For 12 crystals that contain selenium, the table gives the Poisson's ratio, longitudinal speed of sound, minimum optical phonon frequency and elastic constant C11 obtained from vdW-DF-cx calculations in SIESTA.

```
crystal            structure  Poisson's ratio  longitudinal speed of sound (km/s)  min. optical phonon at Γ (cm⁻¹)  C11 (GPa)
CdHgSeS                 P3m1           0.4078                               3.480                            25.74         85
Cd2HgSeS2               P3m1           0.3905                               3.508                            21.31         77
AlHgSbSe                 R3m           0.3258                               3.625                            29.66         80
ZnPbSeS                  R3m           0.3333                               3.838                            59.40         99
RbSr3AsSe2            P4/mmm           0.2739                               3.899                            25.27         80
GePbSeS                  R3m           0.2500                               3.957                            62.51        103
CdSn2Se2S               P3m1           0.3109                               4.030                            61.71         97
AlCdSbSe                 R3m           0.3195                               4.051                            39.55         84
Sc2GaInSe6                R3           0.3549                               4.355                            58.15        100
CsNbSe3     cubic perovskite           0.2646                               4.571                            57.36        136
MgZn4Se2S3               R3m           0.3335                               4.804                            25.97        101
Al3CuP2Se2             P-4m2           0.3087                               5.846                            54.53        131
```

In general, a higher elastic constant C11 goes with a higher longitudinal speed of sound in this table. The tendency does not hold for ZnPbSeS and AlCdSbSe. Of the two, ZnPbSeS has the higher elastic constant C11 (99 GPa against 84 GPa), while its longitudinal speed of sound is lower: 3.838 km/s against 4.051 km/s. A further case runs counter to this pattern. Of the two, CdHgSeS has the higher elastic constant C11 (85 GPa, against 80 GPa for RbSr3AsSe2), and still its longitudinal speed of sound is lower, with 3.480 km/s compared with 3.899 km/s.